This table lists the formation energies of 9 crystals of four elements, which I calculated with PBE in Quantum ESPRESSO. The mean atomic mass is not a result of the calculations. It follows directly from each formula.

```
crystal             mean atomic mass (u)  formation energy (eV/atom)
Ba2LiAgF6 (Fm-3m)                     50                     −2.9450
CaTi2PbO6 (I-42m)                     44                     −2.7001
Li2HfWO6 (C2)                         47                     −2.5506
Sr2ZnReO6 (Fm-3m)                     52                     −2.1426
SrAlInS4 (Ama2)                       51                     −1.2567
Mg2ZnCdSe4 (Pm)                       68                     −0.9451
Al2GaAs2N (Imm2)                      48                     −0.4495
TaAl7Rh3W (P312)                      72                     −0.3561
Cu5Ag7Sn3Sb (Pmm2)                    97                      0.0607
```

I find the highest formation energy for Cu5Ag7Sn3Sb (0.0607 eV/atom) and the lowest formation energy for Ba2LiAgF6 (−2.9450 eV/atom). Most crystals with a higher formation energy also come out with a higher mean atomic mass. Against this tendency, the mean atomic mass of Al2GaAs2N (48 u) is lower than that of Sr2ZnReO6 (52 u), although Al2GaAs2N has a higher formation energy (−0.4495 eV/atom against −2.1426 eV/atom). Li2HfWO6 is a further exception when compared with Ba2LiAgF6. Its formation energy of −2.5506 eV/atom is higher than the −2.9450 eV/atom of Ba2LiAgF6, and still its mean atomic mass of 47 u is lower than the 50 u of Ba2LiAgF6. Of the crystals in the table, 3 contain oxygen. Their mean formation energy is −2.4644 eV/atom, while the others average −0.9819 eV/atom.